Computed minimum direct gap and lattice parameter a across crystals of space group Pmm2

Calculations with PBE+D3(BJ) in SIESTA 5.4.2 give the minimum direct gap and lattice parameter a shown here. The set holds 13 crystals of space group Pmm2. The calculations do not give the mean atomic mass. It follows directly from the formula.

| crystal | minimum direct gap (eV) | a (Å) | mean atomic mass (u) |
|---|---|---|---|
| MgCdI2Br2 | 2.40 | 4.215 | 92 |
| ZnSn3O4 | 1.74 | 3.838 | 61 |
| MgZn3Se4 | 1.66 | 4.087 | 67 |
| MgZn3Te4 | 1.52 | 4.407 | 91 |
| CaMgAsI | 1.45 | 4.510 | 67 |
| MgZn2CdTe4 | 1.34 | 4.462 | 97 |
| Si3SnC4 | 1.22 | 3.201 | 31 |
| Si3PbC4 | 1.10 | 3.228 | 42 |
| BaSn2PbO6 | 1.08 | 4.169 | 68 |
| MgZn2HgSe4 | 0.97 | 4.143 | 84 |
| MgHgTeSe | 0.67 | 4.516 | 108 |
| GaInAsP | 0.34 | 4.084 | 73 |
| Al4BiSbP2 | 0.28 | 4.141 | 63 |

Compare the two ends. MgCdI2Br2 shows the largest minimum direct gap, 2.40 eV. Al4BiSbP2 shows the smallest minimum direct gap, 0.28 eV. Knowing the lattice parameter a of a crystal here does not help predict its minimum direct gap. By lattice parameter a, MgZn3Se4 and GaInAsP are almost equal (4.087 Å and 4.084 Å). By minimum direct gap, they are not: 1.66 eV against 0.34 eV.

Keep in mind one limit. These calculations cannot tell whether every crystal here can be made. Some of them exist only on paper.